Table of maximum atomic spin moments for crystals of four elements

Calculations with PBE in CP2K gave the maximum atomic spin moments shown below for 11 crystals of four elements. Structural relaxation was done separately, with PBEsol, prior to these calculations. Unlike the other columns, the mean atomic mass is fixed by the formula alone.

```
crystal      structure  max. spin moment of an atom (μB)  mean atomic mass (u)
Ru2Ge3SnO9      P4/mmm                             0.000                  45.5
ZrTi2NbO8         C2/m                             0.258                  34.0
V2AuBiO6          Pmm2                             0.818                  60.4
MnCrGeP           P3m1                             1.922                  52.6
Zr3CrMo2N6        P3m1                             2.526                  50.1
TiMnPb2O6        Fm-3m                             2.668                  61.3
Mn3ZnAl5Cu3       P4mm                             2.735                  46.3
NbMnTlCo         F-43m                             3.017                 102.8
Fe2Ni2CuPt3       Pmmm                             3.244                 109.7
MnFe2Co2Ni7       Amm2                             3.351                  57.9
MnFeNi5Pd       P4/mmm                             3.720                  63.8
```

- Of all entries, MnFeNi5Pd has the largest maximum atomic spin moment (3.720 μB). The smallest belongs to Ru2Ge3SnO9 (0.000 μB).
- Crystals with a higher mean atomic mass mostly have a larger maximum atomic spin moment as well.
- One exception is V2AuBiO6 against Mn3ZnAl5Cu3: V2AuBiO6 has the higher mean atomic mass (60.4 u against 46.3 u), yet its maximum atomic spin moment is smaller (0.818 μB against 2.735 μB).

The calculations do not address whether these crystals can all be made. Some have not been made.